Crystals of space group P2_1/m and their calculated minimum direct gaps

In a series of GPAW calculations with r2SCAN+D3(BJ), the minimum direct gaps were determined for 11 crystals of space group P2_1/m, and the table summarizes the outcome. No calculation was needed for the mean atomic mass, which is obtained directly from the chemical formula.

| crystal | minimum direct gap (eV) | mean atomic mass (u) |
|---|---|---|
| H6C6Br3N | 3.74 | 20.7 |
| AgCNO | 3.47 | 37.5 |
| SbAsO4 | 4.02 | 43.4 |
| ZnSnO2 | 1.70 | 54.0 |
| Mo2SeS3 | 1.54 | 61.2 |
| CdSnO2 | 1.18 | 65.8 |
| Sn2SeS3 | 1.28 | 68.8 |
| SnSeS | 1.32 | 76.6 |
| ZrSe3 | 0.90 | 82.0 |
| WMoSe3S | 1.45 | 91.5 |
| BiSbTe2Se | 0.36 | 133.0 |

At the upper end of the minimum direct gap values stands SbAsO4 with 4.02 eV, and at the lower end stands BiSbTe2Se with 0.36 eV. As a rule, though not without exceptions, the crystals with a larger minimum direct gap are those with a lower mean atomic mass.

Not all crystals follow the trend, as WMoSe3S and CdSnO2 show. The minimum direct gap is larger for WMoSe3S (1.45 eV versus 1.18 eV), but the mean atomic mass of WMoSe3S, 91.5 u, is higher than that of CdSnO2, 65.8 u. If only the 6 crystals that contain selenium are considered, the average minimum direct gap is 1.14 eV, whereas the other crystals give an average of 2.82 eV.